What follows is a table of formation energy, density and mean nearest-neighbour distance for 12 crystals of three elements, computed with rMS-RPBEl in VASP 6.6.1. Keep in mind that the mean atomic mass is simply worked out from the formula.

| crystal | formation energy (eV/atom) | mean atomic mass (u) | density (g/cm³) | mean nearest-neighbour distance (Å) |
|---|---|---|---|---|
| AlBN2 (P3m1) | −0.821 | 16.45 | 3.3 | 1.65 |
| MgP2O6 (C2/m) | −2.060 | 20.25 | 2.8 | 1.59 |
| SrVO3 (cubic perovskite) | −2.594 | 37.31 | 5.3 | 2.10 |
| MgZnS2 (P3m1) | −1.047 | 38.45 | 2.9 | 2.39 |
| MgSb2O6 (C2/m) | −1.451 | 40.42 | 5.2 | 1.96 |
| Ga2BP3 (Imm2) | −0.290 | 40.53 | 3.9 | 2.12 |
| Al4Ni3Ru (P4/mmm) | −0.722 | 48.13 | 6.5 | 2.51 |
| Al4Ni3Ag (P4/mmm) | −0.519 | 48.98 | 6.3 | 2.51 |
| InIrO4 (I4_1md) | −0.761 | 61.84 | 8.5 | 1.97 |
| BaWO4 (I4_1/a) | −2.501 | 64.19 | 6.0 | 1.97 |
| Ta3WN4 (P-6m2) | −0.709 | 97.84 | 15.3 | 2.21 |
| RhIrMo6 (P-4m2) | −0.055 | 108.85 | 11.9 | 2.55 |

Crystals with a higher density mostly have a higher mean atomic mass as well, though not in every case. SrVO3 goes against this: its density is higher than that of Ga2BP3 (5.3 g/cm³ against 3.9 g/cm³), yet its mean atomic mass is lower, 37.31 u against 40.53 u.

It may look odd that Ga2BP3 is less dense than SrVO3 when its atoms are heavier. The explanation is the room they take up, 17.291 Å³ per atom against 11.719 Å³, and density is the mass divided by exactly that volume. Al4Ni3Ru and BaWO4 break the pattern as well. The density of Al4Ni3Ru is higher, at 6.5 g/cm³ compared with 6.0 g/cm³, but its mean atomic mass (48.13 u) is lower than that of BaWO4 (64.19 u). More room per atom is the whole story here. BaWO4 has 17.834 Å³ per atom and Al4Ni3Ru only 12.314 Å³, so even with heavier atoms BaWO4 ends up less dense. Mean density: 3.6 g/cm³ for the 3 crystals that contain magnesium, 7.4 g/cm³ for all the others.